**The mean nearest-neighbour distance, density and density of states near the Fermi level of crystals of three elements**

For 12 crystals of three elements, the table gives the mean nearest-neighbour distance, density and density of states near the Fermi level. These are calculated values, obtained with PBEsol in Quantum ESPRESSO. The column with the mean atomic mass needs no calculation, since it follows from the formula.

```
crystal          structure  mean nearest-neighbour distance (Å)  density (g/cm³)  mean atomic mass (u)  DOS within 0.2 eV of the Fermi level (states/eV per atom)
TiInO3    cubic perovskite                                 2.10              6.0                    42                                                       0.26
Ti2MoN3              P-3m1                                 2.10              6.8                    39                                                       0.50
ZrVN2                P-3m1                                 2.14              6.9                    43                                                       0.71
Hf3TiN4               Pmmm                                 2.20             12.1                    80                                                       0.34
Rb2Sn2O5            P4/mmm                                 2.21              5.6                    54                                                       0.09
CaFe2P2             I4/mmm                                 2.34              5.1                    43                                                       0.40
Zr2SiC                R-3m                                 2.42              5.9                    56                                                       0.35
Ti2CuPt               P4mm                                 2.61             10.0                    89                                                       0.65
GaAlAs2               R-3m                                 2.63              5.5                    62                                                       0.50
VZn2Au              P4/mmm                                 2.69             11.0                    95                                                       0.60
In4CuAg               I422                                 2.82              8.6                   105                                                       0.39
CuSiSb2             P4/mmm                                 2.91              7.1                    84                                                       0.50
```

As a rule, the mean nearest-neighbour distance is larger where the mean atomic mass is higher, with some exceptions. One exception is Hf3TiN4, with a mean atomic mass of 80 u and a mean nearest-neighbour distance of 2.20 Å, compared with CaFe2P2, with a mean atomic mass of 43 u and a mean nearest-neighbour distance of 2.34 Å. Its mean atomic mass is higher, but its mean nearest-neighbour distance is smaller. A second exception is VZn2Au against CuSiSb2: VZn2Au has the higher mean atomic mass (95 u against 84 u), yet its mean nearest-neighbour distance of 2.69 Å is smaller than the 2.91 Å of CuSiSb2.